### Exercise: volume per atom, density and formation energy for a set of crystals of space group Pm that contain phosphorus

Using VASP with PBE, the volume per atom, density and formation energy were calculated for each of 6 crystals of space group Pm that contain phosphorus, and the table records the results. As is usual for PBE, the volumes were probably slightly too large and the densities slightly too low.

```
crystal,volume per atom (Å³),density (g/cm³),formation energy (eV/atom)
MnCo4W3P4,12.04,11.11,-0.48
Ga4SbAsP2,23.79,4.69,-0.27
Al2SbP,25.09,3.42,-0.34
Ga2In2As3P,25.80,5.03,-0.28
GaIn3As3P,27.32,5.09,-0.25
In10SbAsP8,27.72,4.77,-0.20
```

On the whole, the formation energy was higher where the volume per atom was larger. This did not hold for Al2SbP and Ga4SbAsP2. Although the volume per atom was larger for Al2SbP (25.09 Å³) than for Ga4SbAsP2 (23.79 Å³), the formation energy of Al2SbP (−0.34 eV/atom) was lower than that of Ga4SbAsP2 (−0.27 eV/atom). In this set, the volume per atom ranged from 12.04 Å³ for MnCo4W3P4 to 27.72 Å³ for In10SbAsP8.